The table gives the density, volume per atom, effective hole mass and minimum direct gap calculated for 9 crystals of space group P1. The calculations were performed with VASP at the PBEsol level.

| crystal | density (g/cm³) | volume per atom (Å³) | hole mass (mₑ) | minimum direct gap (eV) |
|---|---|---|---|---|
| Mg4Si3GeN8 | 3.479 | 10.923 | 1.55 | 4.03 |
| SiGe2CN4O2 | 4.106 | 11.055 | 1.58 | 3.88 |
| Li4AlGa3O8 | 3.831 | 10.616 | 1.23 | 3.65 |
| BaPb2As2O8 | 6.947 | 15.253 | 1.61 | 3.55 |
| Mg4Hf2SiGeN8 | 5.507 | 12.570 | 2.55 | 2.90 |
| ZrHf2Si3N8 | 6.630 | 11.530 | 1.54 | 2.61 |
| Mg3ZnSi4P8 | 2.546 | 20.317 | 0.41 | 1.53 |
| ZrNb2Si3O12 | 3.226 | 15.823 | 2.91 | 0.80 |
| YSc2AlN4 | 4.715 | 11.527 | 0.40 | 0.47 |

The highest density in the table is found for BaPb2As2O8 (6.947 g/cm³), and the lowest for Mg3ZnSi4P8 (2.546 g/cm³). No clear relation between the effective hole mass and the density is apparent in this table. Although Mg4Si3GeN8 and ZrHf2Si3N8 have nearly equal values of the effective hole mass, 1.55 mₑ and 1.54 mₑ, the density is 3.479 g/cm³ for Mg4Si3GeN8 and 6.630 g/cm³ for ZrHf2Si3N8.